## Maximum zone-centre phonon frequency without LO shift, minimum direct gap, minimum optical phonon frequency and mean nearest-neighbour distance of crystals of space group P-3m1

We calculated the maximum zone-centre phonon frequency without LO shift, minimum direct gap, minimum optical phonon frequency and mean nearest-neighbour distance of 6 crystals of space group P-3m1. The method was PW91. The program was SIESTA 5.4.2. The results are collected in the table below.

```
crystal  max. phonon at Γ, no LO shift (cm⁻¹)  minimum direct gap (eV)  min. optical phonon at Γ (cm⁻¹)  mean nearest-neighbour distance (Å)
RbAgCl2                                 170.9                     2.74                             48.8                                 2.96
Mg3As2                                  291.1                     0.84                             99.8                                 2.70
Mg3P2                                   334.4                     1.69                            168.0                                 2.62
La2O3                                   434.6                     3.99                             98.8                                 2.45
Y2InN3                                  546.8                     1.94                             88.8                                 2.41
Ca2HN                                   760.1                     1.93                            179.3                                 2.47
```

Now compare the mean nearest-neighbour distance with the maximum zone-centre phonon frequency without LO shift. Crystals with a larger mean nearest-neighbour distance mostly have a lower maximum zone-centre phonon frequency without LO shift. This is a tendency, not a strict rule. Be careful with this trend. For Ca2HN, the mean nearest-neighbour distance is 2.47 Å and the maximum zone-centre phonon frequency without LO shift is 760.1 cm⁻¹. For La2O3, the mean nearest-neighbour distance is 2.45 Å and the maximum zone-centre phonon frequency without LO shift is 434.6 cm⁻¹. Here the larger mean nearest-neighbour distance comes with a maximum zone-centre phonon frequency without LO shift that is higher. Let us start with the mean nearest-neighbour distance. RbAgCl2 has the largest mean nearest-neighbour distance in the table, at 2.96 Å. Y2InN3 has the smallest, at 2.41 Å.